# Calculated density and formation energy of crystals of three elements

Using r2SCAN in VASP, we calculated the density and formation energy of 10 crystals of three elements, and the results are collected in the table below.

```
crystal    structure  density (g/cm³)  formation energy (eV/atom)
Zr2TiO6        P-3m1            5.774                       -3.51
Zr3SiO8         Amm2            5.465                       -3.35
Sn2Pb3O7        Cmcm            9.205                       -1.52
PdPtSi         I-4m2           11.862                       -0.72
Mn3PtN         P-4m2            9.900                       -0.69
Ca3LaSi8       P-4m2            3.197                       -0.48
W3Mo5N8         P3m1           11.750                       -0.46
AlIn3Sb4       P-43m            5.293                       -0.24
In4Au3Sn2      P-3m1            9.797                       -0.23
SnPb2C          P3m1            8.696                        0.76
```

The density and the formation energy show no clear relation to each other here. A mean formation energy of -2.79 eV/atom for the 3 crystals that contain oxygen compares with -0.29 eV/atom for all the others.